**Results on band gap and volume per atom for crystals of space group Fm-3m that contain oxygen**

For 8 crystals of space group Fm-3m that contain oxygen, the band gap and volume per atom have been calculated with BEEF-vdW, using VASP. The results are collected in the table below.

| crystal | band gap (eV) | volume per atom (Å³) |
|---|---|---|
| Ca2NbAlO6 | 3.0 | 11.6 |
| Sr2NbAlO6 | 3.0 | 12.2 |
| Mg2NbAlO6 | 1.7 | 11.1 |
| NbAlPb2O6 | 2.7 | 12.5 |
| ScTaSn2O6 | 2.0 | 13.8 |
| Ca2ScTaO6 | 3.2 | 13.3 |
| K2TaNbO6 | 1.8 | 13.2 |
| ScTaPb2O6 | 2.7 | 13.9 |

A comparison of volume per atom and band gap across the table reveals no clear trend. The largest volume per atom in the table belongs to ScTaPb2O6 (13.9 Å³), the smallest to Mg2NbAlO6 (11.1 Å³).